# Worked example: maximum atomic spin moment and gap between filled and empty levels of silver-doped crystals that contain oxygen

For 6 silver-doped crystals that contain oxygen, the maximum atomic spin moment and gap between filled and empty levels are given in the following table. The values were obtained from calculations with PBEsol in Quantum ESPRESSO.

| crystal | crystal structure | defect | max. spin moment of an atom (μB) | gap between filled and empty levels (eV) |
|---|---|---|---|---|
| SiO2 | C2 | Ag-doped, cell of 24 atoms | 0.15 | 0.10 |
| ZrO2 | P2_1/c | Ag-doped, cell of 24 atoms | 0.29 | 0.31 |
| GeO2 | I4_1/amd | Ag-doped, cell of 30 atoms | 0.33 | 0.32 |
| CdSnO3 | R32 | Ag-doped, cell of 30 atoms | 0.39 | 0.00 |
| Mg4ZnO5 | R-3m | Ag-doped, cell of 40 atoms | 0.41 | 0.00 |
| MgZnSi2O6 | R3 | Ag-doped, cell of 40 atoms | 0.41 | 0.00 |

It can be seen that gap between filled and empty levels and maximum atomic spin moment mostly run in opposite directions: the crystals with a larger gap between filled and empty levels usually have a smaller maximum atomic spin moment. Not all crystals follow the trend, as Ag-doped GeO2 and Ag-doped SiO2 show. The gap between filled and empty levels is larger for Ag-doped GeO2 (0.32 eV versus 0.10 eV), but the maximum atomic spin moment of Ag-doped GeO2, 0.33 μB, is larger than that of Ag-doped SiO2, 0.15 μB.